## Crystals that contain tantalum, calculated formation energy and mean nearest-neighbour distance

The formation energy and mean nearest-neighbour distance below were calculated for 8 crystals that contain tantalum with PBEsol, using VASP.

```
crystal,structure,formation energy (eV/atom),mean nearest-neighbour distance (Å)
ZrTa,Cmmm,0.145,2.904
YTaWMo3,R3m,0.097,2.816
ScTaRu2,Heusler,-0.589,2.724
TaRu,CsCl type,-0.242,2.719
TiTaCo12W2,Amm2,-0.213,2.489
ZrTaNb2N4,P3m1,-1.412,2.194
Ta3CrMo2N6,P3m1,-0.878,2.152
LiTaF3,R-3,-2.444,1.963
```

Mean nearest-neighbour distance ranges from 1.963 Å for LiTaF3 to 2.904 Å for ZrTa. The formation energy is mostly higher where the mean nearest-neighbour distance is larger. Compare ScTaRu2 with TiTaCo12W2. With 2.724 Å, ScTaRu2 has the larger mean nearest-neighbour distance (against 2.489 Å), yet its formation energy of -0.589 eV/atom is lower than the -0.213 eV/atom of TiTaCo12W2.